The values in the following table are the volume per atom, formation energy and density of states near the Fermi level of 9 crystals of space group Pm that contain germanium. I obtained them from PBEsol calculations carried out in GPAW 26.7.0. Unlike the other columns, the mean atomic mass comes from the formula and not from any calculation.

```
crystal      volume per atom (Å³)  mean atomic mass (u)  formation energy (eV/atom)  DOS within 0.2 eV of the Fermi level (states/eV per atom)
Zr3HfSi2Ge2                  17.7                 81.70                     -0.9336                                                        0.3
Ti3VSi3Ge                    14.4                 43.93                     -0.6819                                                        0.5
PdIr3Si3Ge                   14.6                105.00                     -0.6475                                                        0.2
Zr3WSi2Ge2                   16.9                 82.37                     -0.6125                                                        0.5
Pt4SiGe3                     15.9                128.29                     -0.5627                                                        0.2
Ni3RuSiGe3                   13.2                 65.39                     -0.4215                                                        0.3
Co2Ni2SiGe3                  12.6                 60.15                     -0.4127                                                        0.4
Ti3WSi2Ge2                   15.1                 66.11                     -0.4059                                                        0.5
CoNiPd2Ge4                   14.4                 77.62                     -0.3901                                                        0.3
```

I find the largest volume per atom for Zr3HfSi2Ge2 and the smallest for Co2Ni2SiGe3, at 17.7 Å³ and 12.6 Å³ respectively. On the whole, the mean atomic mass is higher where the volume per atom is larger.

The tendency does not hold for Zr3HfSi2Ge2 and PdIr3Si3Ge: with 17.7 Å³ the volume per atom of Zr3HfSi2Ge2 is larger than the 14.6 Å³ of PdIr3Si3Ge, while the mean atomic mass of Zr3HfSi2Ge2, 81.70 u, is lower than that of PdIr3Si3Ge, 105.00 u. A near match in volume per atom (14.4 Å³ for Ti3VSi3Ge, 14.6 Å³ for PdIr3Si3Ge) does not bring a match in mean atomic mass, which is 43.93 u and 105.00 u respectively. I compared the 3 crystals that contain nickel with the remainder. Their mean volume per atom is 13.4 Å³, that of the others 15.8 Å³.